The table gives minimum direct gap, volume per atom and density for 9 crystals that contain nitrogen, calculated with PBE+D4 in CP2K 2026.2.

| crystal | minimum direct gap (eV) | volume per atom (Å³) | density (g/cm³) |
|---|---|---|---|
| Si2N2O (Cmc2_1) | 5.865 | 11.8 | 2.813 |
| AlN (wurtzite) | 4.293 | 10.3 | 3.289 |
| Al3BN4 (P-43m) | 3.376 | 9.2 | 3.335 |
| AlBN2 (P-3m1) | 2.013 | 11.9 | 2.290 |
| Al2GaInN4 (Pm) | 1.686 | 11.9 | 5.125 |
| Al2GaInN4 (Cm) | 1.681 | 11.9 | 5.116 |
| Sr2NF (R-3m) | 1.644 | 19.1 | 4.524 |
| AlGa6InN8 (P-42m) | 1.495 | 11.9 | 5.872 |
| Sr2ZnN2 (I4/mmm) | 0.778 | 19.2 | 4.654 |

The highest density is that of AlGa6InN8, at 5.872 g/cm³, and the lowest is that of AlBN2, at 2.290 g/cm³. Broadly, minimum direct gap falls as density rises. An exception is AlN. Its density, 3.289 g/cm³, is higher than that of AlBN2, 2.290 g/cm³, but its minimum direct gap, 4.293 eV, is larger than the 2.013 eV of AlBN2. Minimum direct gap values of 1.686 eV for Al2GaInN4 (Pm) and 1.644 eV for Sr2NF give another exception: the minimum direct gap of Al2GaInN4 (Pm) is larger, although its density is higher (5.125 g/cm³ against 4.524 g/cm³). Mean density: 5.371 g/cm³ for the 3 crystals that contain indium, 3.484 g/cm³ for the others.